## Films with (001) faces: calculated ionisation energy, minimum direct gap and electron affinity

Collected here are the ionisation energy, minimum direct gap and electron affinity of 11 films with (001) faces. None of the values is taken from experiment, since each was obtained in an HSE06 calculation with VASP. The crystal structures were taken from an earlier relaxation with PBE.

| crystal | crystal structure | film | ionisation energy (eV) | minimum direct gap (eV) | electron affinity (eV) |
|---|---|---|---|---|---|
| OsS2(001) | Pa-3 | 11.3 Å | 5.537 | 1.16 | 4.4 |
| TiGe2O6(001) | C2 | 17.6 Å | 9.358 | 5.69 | 3.7 |
| Ge(001) | P4_32_12 | 7.2 Å, H-capped | 5.515 | 2.11 | 3.5 |
| TiO2(001) | P4_2/mnm | 8.9 Å | 7.398 | 4.04 | 3.4 |
| Si(001) | diamond | 4.1 Å, H-capped | 6.224 | 3.42 | 3.1 |
| ZrSiO4(001) | I4_1/a | 10.6 Å | 8.539 | 5.77 | 2.9 |
| CsGaS2(001) | C2/c | 8.3 Å | 5.939 | 3.61 | 2.3 |
| HfO2(001) | I4_1/amd | 7.9 Å | 6.948 | 5.35 | 1.7 |
| LiCl(001) | rock salt | 7.7 Å | 8.010 | 7.04 | 1.1 |
| CsCl(001) | rock salt | 7.1 Å | 6.709 | 5.72 | 1.0 |
| KF(001) | – | 8 Å, K at the surface | 7.514 | 6.65 | 0.9 |

The calculated ionisation energy reaches its largest value for TiGe2O6(001), namely 9.358 eV, and its smallest for Ge(001), namely 5.515 eV. The minimum direct gap and the ionisation energy broadly rise together: crystals whose minimum direct gap is larger usually also have a higher ionisation energy. Not all crystals follow the trend, as KF(001) and TiGe2O6(001) show. The minimum direct gap is larger for KF(001) (6.65 eV versus 5.69 eV), but the ionisation energy of KF(001), 7.514 eV, is lower than that of TiGe2O6(001), 9.358 eV. Splitting the table into the 4 crystals that contain oxygen and the rest, we obtain mean ionisation energy values of 8.061 eV and 6.493 eV, respectively. TiGe2O6(001) and CsCl(001) have nearly the same minimum direct gap, 5.69 eV and 5.72 eV, but clearly different values of ionisation energy, namely 9.358 eV and 6.709 eV.